The following table contains calculated values: the formation energy and volume per atom of 10 crystals that contain arsenic, obtained with LDA in CP2K. Of the quantities listed, only the mean atomic mass is obtained from the formula rather than from the calculations.

| crystal | structure | formation energy (eV/atom) | volume per atom (Å³) | mean atomic mass (u) |
|---|---|---|---|---|
| Sc4As3P | Pm-3m | -1.526 | 18.85 | 54 |
| In2AsN | R3m | 0.031 | 20.88 | 80 |
| Cd2GeSnAs4 | P1 | -0.015 | 26.02 | 89 |
| GaAlAs2 | Cm | -0.411 | 22.27 | 62 |
| AlGa3InAs3P2 | Cm | -0.361 | 22.19 | 64 |
| AlGaIn2Sb3As | Amm2 | -0.158 | 29.22 | 96 |
| V2SiAs2S2 | P-6m2 | -0.197 | 16.81 | 49 |
| Mg2Ge2AsP3 | C2 | -0.277 | 22.05 | 45 |
| AlGa2InAs4 | Cm | -0.314 | 23.52 | 73 |
| Al2In2BiAs3 | Amm2 | -0.214 | 26.83 | 90 |

As the volume per atom increases, the mean atomic mass mostly increases too. GaAlAs2 and In2AsN form an exception: with volume per atom values of 22.27 Å³ and 20.88 Å³, the mean atomic mass of GaAlAs2 (62 u) is lower than that of In2AsN (80 u). The tendency is also not followed by Mg2Ge2AsP3 and Sc4As3P. In this pair it is Mg2Ge2AsP3 that has the larger volume per atom, at 22.05 Å³ compared with 18.85 Å³ for Sc4As3P. Its mean atomic mass, however, is lower, amounting to 45 u as against 54 u.